Below are 8 crystals that contain phosphorus. Their minimum direct gaps were calculated with PBE. The program was CP2K 2026.2. Structure relaxation was done separately, with PBEsol. The column with the mean atomic mass needs no calculation. The formula determines it.

| crystal | structure | minimum direct gap (eV) | mean atomic mass (u) |
|---|---|---|---|
| NaAg2PS4 | I-42m | 2.03 | 50 |
| Al2In3P5 | I-4m2 | 1.31 | 55 |
| AlPO4 | P-42_1m | 3.76 | 20 |
| AlIn2B2P5 | R3m | 0.17 | 43 |
| GaInP2 | I-42d | 1.17 | 62 |
| Al4GaP5 | R3m | 2.19 | 33 |
| GaB4P2N3 | R3m | 0.95 | 22 |
| CaZn2P2 | P-3m1 | 1.11 | 47 |

The minimum direct gap ranges from 0.17 eV for AlIn2B2P5 to 3.76 eV for AlPO4. For these crystals, knowing the mean atomic mass does not help to guess the minimum direct gap. Split the table into two groups. The 3 crystals that contain indium have a mean minimum direct gap of 0.88 eV. The rest have a mean of 2.01 eV.